This table gives minimum direct gaps for 7 crystals with the rock-salt structure. The values are not measured. They were calculated with rSCAN, using GPAW. All structures had first been relaxed with PBEsol. The properties were then calculated with another method. Unlike the other columns, the mean atomic mass is fixed by the formula and needs no calculation.

| crystal | mean atomic mass (u) | minimum direct gap (eV) |
|---|---|---|
| InN | 64.4 | 1.3 |
| BaTe | 132.5 | 2.2 |
| ZnO | 40.7 | 3.0 |
| LiH | 4.0 | 3.5 |
| CaO | 28.0 | 4.6 |
| KF | 29.0 | 6.9 |
| LiCl | 21.2 | 7.4 |

LiCl has the largest minimum direct gap, 7.4 eV. InN has the smallest, 1.3 eV. Crystals with a larger minimum direct gap mostly have a lower mean atomic mass. This is a tendency, not a strict rule. Compare KF and LiH. KF has the larger minimum direct gap, 6.9 eV against 3.5 eV. Its mean atomic mass, however, is higher: 29.0 u against 4.0 u.